### Results for crystals that contain chlorine: effective hole mass and band gap

The table lists effective hole mass and band gap for 7 crystals that contain chlorine, calculated with RPBE+D3 in PySCF. Before these calculations, the structures were relaxed with PBEsol.

```
crystal           hole mass (mₑ)  band gap (eV)
Sr3NCl3 (Pm-3m)            0.554          1.481
CsPbI2Cl (Pmmm)            0.431          2.321
Sr3PCl3 (Pm-3m)            0.414          2.024
Sr3AsCl3 (Pm-3m)           0.381          1.946
CsGeI2Cl (Pmmm)            0.336          1.728
Sr3SbCl3 (Pm-3m)           0.335          1.891
CsSnI2Cl (Pmmm)            0.329          1.621
```

Sorting the crystals by band gap leaves the effective hole masses without a clear trend. The effective hole mass drops steadily along Sr3NCl3 0.554 mₑ, Sr3PCl3 0.414 mₑ, Sr3AsCl3 0.381 mₑ, Sr3SbCl3 0.335 mₑ, where a single element is replaced by the next one down its group.